**A table of shear modulus and longitudinal speed of sound for crystals that contain phosphorus**

Calculations with PBEsol, carried out in VASP, give the shear modulus and longitudinal speed of sound of the 13 crystals that contain phosphorus listed below.

| crystal | structure | shear modulus (GPa) | longitudinal speed of sound (km/s) |
|---|---|---|---|
| Al6SbAs4P | C222 | 38.07 | 5.784 |
| In2CdSnP4 | I-42m | 31.24 | 4.727 |
| Mg2AsP7 | P1 | 35.39 | 6.122 |
| In6SbAs3P2 | P3m1 | 25.13 | 4.070 |
| AlIn2AsP2 | Cm | 34.28 | 5.069 |
| Al2B2PN3 | Pm | 110.08 | 10.508 |
| Al5As4P | I-4 | 40.59 | 6.119 |
| Ca3Ag3As2P | P-62m | 43.82 | 4.778 |
| AlIn5P6 | Pmm2 | 34.32 | 5.096 |
| AlGa2In2P5 | R3m | 41.23 | 5.645 |
| In3SbPN | P3m1 | 22.02 | 3.983 |
| Al4Sb2AsP | Pm | 34.57 | 5.414 |
| Al2GaBP2N2 | Pm | 73.16 | 8.236 |

- With 10.508 km/s, Al2B2PN3 shows the highest longitudinal speed of sound of the set, whereas In3SbPN, at 3.983 km/s, shows the lowest longitudinal speed of sound.
- On the whole, a higher shear modulus goes with a higher longitudinal speed of sound in this table.
- An exception to the tendency is found in Ca3Ag3As2P and Mg2AsP7, where the shear modulus is higher for Ca3Ag3As2P (43.82 GPa versus 35.39 GPa) while the longitudinal speed of sound of Ca3Ag3As2P is lower (4.778 km/s versus 6.122 km/s).
- A mean longitudinal speed of sound of 7.576 km/s is found for the 3 crystals that contain nitrogen, compared with 5.282 km/s for the others.